# Outward shift of the neighbours and defect formation energy of point defects in crystals that contain scandium

Calculated values of the outward shift of the neighbours and defect formation energy follow for 11 point defects in crystals that contain scandium. The method is PBEsol, and the program is Quantum ESPRESSO 7.5.

| crystal | crystal structure | defect | mean outward shift of neighbours (Å) | defect formation energy (eV) |
|---|---|---|---|---|
| ScN | zinc blende | Sc vacancy, cell of 31 atoms | 0.359 | 6.5 |
| YScN2 | Cm | Sc-on-Y antisite (site 3 of 3), cell of 36 atoms | -0.068 | -0.4 |
| LiSc2Co | Heusler | Li-on-Sc antisite, cell of 32 atoms | -0.016 | 1.1 |
| YSc2InN4 | I-4m2 | N vacancy (next to 1 In, 3 Sc and 2 Y), cell of 31 atoms | 0.042 | 3.0 |
| Y2Sc2InN5 | Cm | In-on-Sc antisite (site 2 of 2), cell of 30 atoms | 0.078 | 4.4 |
| Y2Sc3N5 | C2/m | N vacancy (site 3 of 3), cell of 29 atoms | 0.105 | 3.2 |
| Sc2CdO4 | spinel | Sc-on-Cd antisite, cell of 28 atoms | -0.157 | -3.7 |
| Sc3AlN | Pm-3m | N vacancy, cell of 39 atoms | 0.043 | 5.1 |
| CsScBr2Cl | Cmmm | Cs vacancy, +2.25% biaxial strain in the (110) plane, cell of 29 atoms | 0.022 | 1.3 |
| YSc2N3 | P-3m1 | Y vacancy, cell of 23 atoms | 0.135 | 8.7 |
| ScPdSb | Imm2 | Sb vacancy, +0.75% biaxial strain in the (110) plane, cell of 23 atoms | 0.065 | 4.3 |

Crystals with a higher defect formation energy mostly have a larger outward shift of the neighbours as well. An exception: the N vacancy in Sc3AlN, with a higher defect formation energy than the N vacancy in Y2Sc3N5 (5.1 eV against 3.2 eV), has an outward shift of the neighbours of 0.043 Å, which is smaller than the 0.105 Å of the N vacancy in Y2Sc3N5.